### Calculated values of band gaps for crystals of four elements

Listed below are the band gaps of 9 crystals of four elements, as calculated with PBE0@PBE in GPAW. Prior to these calculations, the structures were relaxed with r2SCAN. The column of mean atomic masses is given by the formula of each crystal rather than by the calculations.

| crystal | structure | mean atomic mass (u) | band gap (eV) |
|---|---|---|---|
| ZnAg2SnS4 | I-42m | 66 | 2.01 |
| KIn2MoF6 | Fm-3m | 48 | 2.62 |
| Al3Ga3In2N8 | Pm | 39 | 2.88 |
| Al3GaAsP3 | Cm | 40 | 2.92 |
| CaMgHN | I-4m2 | 20 | 3.26 |
| Cs2GePbO4 | C2 | 76 | 4.44 |
| Cs2AlGaS4 | C2 | 61 | 5.05 |
| KLaHf2O6 | Amm2 | 63 | 6.12 |
| LaLuMgO4 | Aem2 | 57 | 6.54 |

Within this set, the mean atomic mass cannot be inferred from the band gap, as no clear trend connects the two. Values of the band gap range from 2.01 eV for ZnAg2SnS4 to 6.54 eV for LaLuMgO4. A mean band gap of 5.70 eV is obtained for the 3 crystals that contain oxygen, and one of 3.12 eV for the rest. Calculations of this kind do not show whether all of these crystals can be made, and some of them exist only on paper.